# Table of crystals that contain ruthenium with their elastic constant C44, elastic constant C11, longitudinal speed of sound and elastic constant C12

The table lists the elastic constant C44, elastic constant C11, longitudinal speed of sound and elastic constant C12 of 7 crystals that contain ruthenium, calculated with r2SCAN+SOC in the unnamed plane-wave code.

| crystal | C44 (GPa) | C11 (GPa) | longitudinal speed of sound (km/s) | C12 (GPa) |
|---|---|---|---|---|
| TaRuSb (half-Heusler) | 78.84 | 291.94 | 5.057 | 140.50 |
| VRuSb (half-Heusler) | 50.09 | 255.38 | 5.430 | 135.77 |
| NbRuSb (half-Heusler) | 71.83 | 281.03 | 5.575 | 131.44 |
| PdRuSi2 (P4/mmm) | 50.15 | 326.06 | 5.803 | 144.69 |
| TiRu (CsCl type) | 92.01 | 448.59 | 6.693 | 118.91 |
| AlRu (CsCl type) | 135.19 | 348.92 | 6.869 | 156.80 |
| RuSi (CsCl type) | 87.24 | 554.84 | 7.179 | 145.92 |

The longitudinal speed of sound and the elastic constant C11 tend to rise together: a higher longitudinal speed of sound usually comes with a higher elastic constant C11. Compare VRuSb with TaRuSb: the longitudinal speed of sound is 5.430 km/s for VRuSb and 5.057 km/s for TaRuSb, while the elastic constant C11 is 255.38 GPa and 291.94 GPa. So the crystal with the higher longitudinal speed of sound here has the lower elastic constant C11. The series VRuSb 5.430 km/s, NbRuSb 5.575 km/s, TaRuSb 5.057 km/s replaces one element by heavier members of its group, and the longitudinal speed of sound follows no single direction.